### Project table of crystals that contain oxygen with shear modulus, mean nearest-neighbour distance and Poisson's ratio

For this entry we calculated the shear modulus, mean nearest-neighbour distance and Poisson's ratio of 9 crystals that contain oxygen, using SevenNet-l3i5 as implemented in SevenNet 0.13.0. We list the mean atomic mass for reference only, since it comes from the formula and not from the calculations.

```
crystal             shear modulus (GPa)  mean atomic mass (u)  mean nearest-neighbour distance (Å)  Poisson's ratio
ZnAlInO4 (Imma)                   72.05                  38.7                                 1.99           0.3040
Sr6GaBiO2 (P4/mmm)                17.76                  83.6                                 2.80           0.2426
Hf2SiSnO8 (Pmmm)                  97.04                  52.6                                 1.98           0.3109
Mg6TeSO12 (R-3)                   64.71                  24.9                                 1.89           0.2975
KLi2AsO4 (I-42m)                  28.54                  24.0                                 1.94           0.2603
Ba2SrNb3O9 (P-3m1)                74.53                  52.3                                 2.23           0.3072
WSeO6 (P4mm)                      52.19                  44.9                                 1.75           0.2460
BaZr2PbO6 (Pmm2)                  62.06                  62.3                                 2.21           0.2868
ScGaO3 (P6_3cm)                   77.35                  32.5                                 1.98           0.3083
```

On the whole, the shear modulus goes up as the Poisson's ratio goes up. Expect some exceptions. For KLi2AsO4 and WSeO6 the rule breaks down. The Poisson's ratio is 0.2603 for KLi2AsO4 and 0.2460 for WSeO6, while the shear modulus is 28.54 GPa for KLi2AsO4 and 52.19 GPa for WSeO6, so the shear modulus of KLi2AsO4 is lower. Of all the entries, Hf2SiSnO8 has the highest Poisson's ratio, at 0.3109, and Sr6GaBiO2 has the lowest, at 0.2426. Calculations of this kind do not tell us whether all of these crystals can be made, and some of them exist only on paper.